The table below lists mean nearest-neighbour distance and elastic constant C44 for 11 crystals with the zinc-blende structure, calculated with LDA in CP2K 2026.2.

| crystal | mean nearest-neighbour distance (Å) | C44 (GPa) |
|---|---|---|
| GaBi | 2.71 | 31.6 |
| CdSe | 2.62 | 23.8 |
| CdS | 2.51 | 27.0 |
| AlAs | 2.44 | 55.4 |
| NiSe | 2.25 | 17.4 |
| BSb | 2.25 | 111.8 |
| CdO | 2.18 | 27.2 |
| SnC | 2.15 | 139.5 |
| BAs | 2.05 | 156.5 |
| BP | 1.94 | 196.9 |
| BN | 1.55 | 474.8 |

As a tendency, the crystals whose mean nearest-neighbour distance is larger show a lower elastic constant C44. One departure from this concerns GaBi and NiSe. Although the mean nearest-neighbour distance of GaBi is larger, at 2.71 Å against 2.25 Å, its elastic constant C44 is higher, at 31.6 GPa against 17.4 GPa. A mean elastic constant C44 of 235.0 GPa is found for the 4 crystals that contain boron, and one of 46.0 GPa for the others.